The following values of the elastic constant C44, elastic constant C13 and density refer to 7 crystals that contain strontium and were obtained from PBEsol calculations performed with the unnamed code.

```
crystal	C44 (GPa)	C13 (GPa)	density (g/cm³)
Sr3Zr2RuO9 (P-3m1)	111.03	127.71	5.76
SrCu2SiS4 (I-42m)	25.99	58.37	4.02
Sr2Ti2O5 (P4/mmm)	67.95	72.78	5.07
Sr5Ta2Nb2O15 (P-3m1)	31.30	79.40	6.46
SrGe4 (I4/mmm)	6.91	41.18	5.65
Sr2Ca2BiSbO (I4mm)	25.74	23.06	5.21
SrZnCdAs2 (P3m1)	17.06	33.55	5.87
```

Of all entries, the density is highest for Sr5Ta2Nb2O15 and lowest for SrCu2SiS4, the values being 6.46 g/cm³ and 4.02 g/cm³ respectively. The values of the elastic constant C13 and of the density appear largely unrelated in the present selection.